Below are 17 crystals that contain oxygen with their formation energy and band gap, each calculated with PBE using SIESTA 5.4.2.

| crystal | formation energy (eV/atom) | band gap (eV) |
|---|---|---|
| BaSrHf2O6 (Fm-3m) | -3.462 | 3.57 |
| SrCaTi2O6 (I-42m) | -3.270 | 2.14 |
| SrCaTi2O6 (Fm-3m) | -3.254 | 1.81 |
| Al2O3 (Pnma) | -2.749 | 4.26 |
| Sr3ZrSn2O9 (Cmmm) | -2.656 | 1.94 |
| Ca2TiRuO6 (P4/mmm) | -2.528 | 0.00 |
| ZrSnO4 (I4_1/a) | -2.467 | 3.03 |
| KNbSO2 (P4mm) | -2.150 | 1.58 |
| CaZnC2O6 (R-3) | -1.968 | 4.05 |
| Ba2Sn2SO5 (Pmmm) | -1.847 | 0.00 |
| ZrTiS3O (Amm2) | -1.777 | 0.00 |
| MgCd2O3 (Cmc2_1) | -1.691 | 0.41 |
| MgZn2CdO4 (P-42m) | -1.619 | 0.90 |
| ZnGeO3 (Cm) | -1.462 | 0.00 |
| CoBiO3 (P4mm) | -0.992 | 0.00 |
| InCuO3 (R3m) | -0.932 | 0.00 |
| RuO2 (I4_1/amd) | -0.873 | 0.00 |

Crystals with a higher formation energy tend to have a smaller band gap, though not in every case. One exception involves CaZnC2O6 and SrCaTi2O6 (Fm-3m). The formation energy of CaZnC2O6 (-1.968 eV/atom) exceeds that of SrCaTi2O6 (Fm-3m) (-3.254 eV/atom), while its band gap (4.05 eV) is larger than that of SrCaTi2O6 (Fm-3m) (1.81 eV). Likewise, MgZn2CdO4 has a higher formation energy than Ca2TiRuO6 (-1.619 eV/atom against -2.528 eV/atom) and still a larger band gap (0.90 eV against 0.00 eV).